For 16 point defects in crystals that contain gallium, we calculated change in volume per atom and substitution energy with r2SCAN+D3(BJ) as implemented in the unnamed code, and the results are collected below.

| crystal | crystal structure | defect | change in volume (%) | substitution energy (eV) |
|---|---|---|---|---|
| Al3Ga5Se4S4 | P3m1 | Te-doped, cell of 48 atoms | 1.931 | 1.36 |
| GaIn3Te2Se2 | P3m1 | Pb-doped, cell of 32 atoms | 1.077 | 1.29 |
| Ga2AgAsSe2 | I-4m2 | Zn-doped, cell of 30 atoms | -0.416 | 0.49 |
| Ga2S3 | P6_1 | Al-doped, cell of 30 atoms | -0.059 | -1.04 |
| GaIn2Se3 | P1 | Cd-doped, cell of 36 atoms | 0.220 | 0.94 |
| Ga3Se2S | P3m1 | As-doped, cell of 36 atoms | -0.827 | 1.75 |
| Al3GaP2N2 | P3m1 | Zn-doped, cell of 32 atoms | -0.783 | 0.28 |
| AlGaPN | R3m | Se-doped, cell of 28 atoms | 1.769 | -0.15 |
| Nb2GaC | P6_3/mmc | Cd-doped, cell of 32 atoms | 1.193 | 1.10 |
| GaAgBrN | R3m | Si-doped, cell of 28 atoms | -0.487 | -0.07 |
| GaB5As6 | Cm | Si-doped, cell of 36 atoms | -0.692 | 0.34 |
| GaP | zinc blende | Re-doped, cell of 32 atoms | -0.242 | 2.38 |
| GaInAs2 | P3m1 | Cd-doped, cell of 32 atoms | -0.380 | 0.80 |
| Ga3InCu4O8 | P2/m | Zn-doped, cell of 32 atoms | 1.232 | 0.40 |
| GaInN2 | Cm | P-doped, cell of 36 atoms | 3.306 | 1.56 |
| Ga6PN5 | Cm | O-doped, cell of 24 atoms | 1.279 | -1.00 |

There is no obvious pattern linking the change in volume per atom to the substitution energy in these results. The substitution energy runs from -1.04 eV for Al-doped Ga2S3 up to 2.38 eV for Re-doped GaP.